Calculated volume per atom and density of states near the Fermi level of crystals that contain nitrogen

For 6 crystals that contain nitrogen, volume per atom and density of states near the Fermi level were calculated with r2SCAN+SOC, using VASP 6.6.1.

```
crystal   structure  volume per atom (Å³)  DOS within 0.2 eV of the Fermi level (states/eV per atom)
HfMoN2        P-6m2                10.739                                                       0.58
TiN       rock salt                 9.531                                                       0.41
HfTi4CN4        R3m                10.094                                                       0.37
ZrMoN2        P-6m2                10.972                                                       0.36
ZrN       rock salt                12.074                                                       0.32
HfN       rock salt                11.484                                                       0.29
```

Where the volume per atom is larger, the density of states near the Fermi level is usually lower. HfMoN2 does not fit this trend. Its volume per atom is larger than that of TiN (10.739 Å³ against 9.531 Å³), yet its density of states near the Fermi level is higher (0.58 states/eV per atom against 0.41 states/eV per atom).